The table lists the elastic constant C33 and minimum optical phonon frequency of 13 crystals of space group R-3m, all calculated with MACE-MPA-0 in MACE 0.3.16.

| crystal | C33 (GPa) | min. optical phonon at Γ (cm⁻¹) |
|---|---|---|
| Na2Li2TeO | 56.3 | −242.53 |
| Sn2SeS | 67.8 | 15.33 |
| Ga2HgPb2O6 | 75.8 | −110.80 |
| Zn4CdNiAu2 | 138.4 | 38.90 |
| Cd2Ag4AuPd | 163.2 | 48.62 |
| Th2Zn17 | 166.9 | 63.66 |
| FeAu4 | 174.4 | 28.94 |
| NiCu5O8 | 241.4 | 125.90 |
| Hf2Al3Rh | 241.7 | 78.38 |
| NiAgPt2 | 267.6 | 51.10 |
| ZrVN2 | 367.8 | 94.63 |
| TaNbAl2Fe4 | 423.6 | 135.73 |
| Pt3Ru2 | 436.8 | 50.09 |

- On the whole, the minimum optical phonon frequency is higher where the elastic constant C33 is higher, although the rule is not strict.
- Not every pair fits, however. Compared with NiCu5O8, Pt3Ru2 has the higher elastic constant C33, 436.8 GPa against 241.4 GPa, and still its minimum optical phonon frequency of 50.09 cm⁻¹ is lower than the 125.90 cm⁻¹ of NiCu5O8.
- If we separate the 3 crystals that contain oxygen from the rest, their mean elastic constant C33 is 124.5 GPa, compared with 244.8 GPa for the rest.
- Among these crystals, Na2Li2TeO has the lowest elastic constant C33, 56.3 GPa, and Pt3Ru2 the highest, 436.8 GPa.

Looking at the phonon table, we read any negative frequency as an imaginary one, since that is how imaginary frequencies are recorded here, and conclude that the structure is not stable in this form. The calculations treat all candidates alike, but they do not show whether each can be made, and some of these crystals are purely hypothetical.